Minimum direct gaps of crystals that contain aluminium

VASP 6.6.1 calculations at the MS2 level gave the minimum direct gaps of the 13 crystals that contain aluminium listed here. Geometries were relaxed with PBEsol in a preceding step. No calculation enters the mean atomic mass, which follows from the formula.

| crystal | structure | minimum direct gap (eV) | mean atomic mass (u) |
|---|---|---|---|
| AlInSbAs | P3m1 | 0.3 | 85 |
| Al4RuOs | C2/m | 0.6 | 67 |
| InAlSb2 | R3m | 0.9 | 96 |
| Al2SbAs | P3m1 | 0.9 | 63 |
| Al2SbP | P3m1 | 1.0 | 52 |
| Ba2TaAlO6 | P4/mmm | 1.4 | 58 |
| Sc4AlN5 | I4/m | 1.4 | 28 |
| Al2InN3 | Cm | 1.8 | 35 |
| NbAlO4 | P-4m2 | 2.4 | 31 |
| LaAl2BiO6 | P-3m1 | 2.7 | 50 |
| AlAs | zinc blende | 2.7 | 51 |
| ScAl3B2N6 | P1 | 3.0 | 19 |
| Al3GaB2N6 | P1 | 4.8 | 21 |

Al3GaB2N6 has the largest minimum direct gap in the table (4.8 eV), and AlInSbAs has the smallest (0.3 eV). The minimum direct gap tends to be smaller where the mean atomic mass is higher. AlAs runs against this: its mean atomic mass is higher than that of Sc4AlN5 (51 u against 28 u), but its minimum direct gap is larger (2.7 eV against 1.4 eV).

Some of these crystals exist only on paper, and calculations of this kind cannot show whether all of them can be made.